**Calculated density of states near the Fermi level and work function for a set of films with (100) faces that contain nickel**

Calculations with r2SCAN in the unnamed plane-wave code provided the density of states near the Fermi level and work function of the 15 films with (100) faces that contain nickel collected in the following table. Structural relaxation preceded these calculations and was performed with PBE.

```
crystal,crystal structure,film,DOS within 0.2 eV of the Fermi level (states/eV per atom),work function (eV)
LaGa2Ni(100),Cmmm,4.3 Å,0.972,3.43
LaZnNiSi(100),Cmmm,8.3 Å,0.550,3.67
La2AlGa3Ni2(100),Cmmm,10.6 Å,0.877,3.90
Fe2CoNi(100),Imm2,3.7 Å,0.670,4.06
NiPb3P4(100),I-42m,14.8 Å,0.304,4.32
NiPdSiGe(100),Pmn2_1,7.0 Å,0.366,4.59
NiPtSi2(100),Pmn2_1,3.5 Å,0.571,4.65
CoNiSiGe(100),P2_1,4.6 Å,0.591,4.74
Ni2CuPt(100),–,"9 Å, Cu at the surface",0.772,4.77
Co2NiSi6(100),Immm,3.8 Å,0.489,4.79
FeNi(100),C2/m,8.3 Å,0.934,4.86
TaNi3(100),Pmmn,8.5 Å,0.679,4.86
Ni2PdPt(100),–,"9 Å, Pd at the surface",0.924,4.89
Ni3Pt(100),C2/m,12.7 Å,0.993,4.96
CoNi2Si6(100),I4/mmm,7.6 Å,0.262,4.99
```

The values given here reveal no systematic dependence of the density of states near the Fermi level on the work function. The crystals Ni3Pt(100) and CoNi2Si6(100) are almost equal in work function (4.96 eV and 4.99 eV) but distinctly different in density of states near the Fermi level (0.993 states/eV per atom and 0.262 states/eV per atom). A comparison of averages gives a mean density of states near the Fermi level of 0.471 states/eV per atom for the 6 crystals that contain silicon, against 0.792 states/eV per atom for all other entries. The density of states near the Fermi level ranges from 0.262 states/eV per atom for CoNi2Si6(100) to 0.993 states/eV per atom for Ni3Pt(100).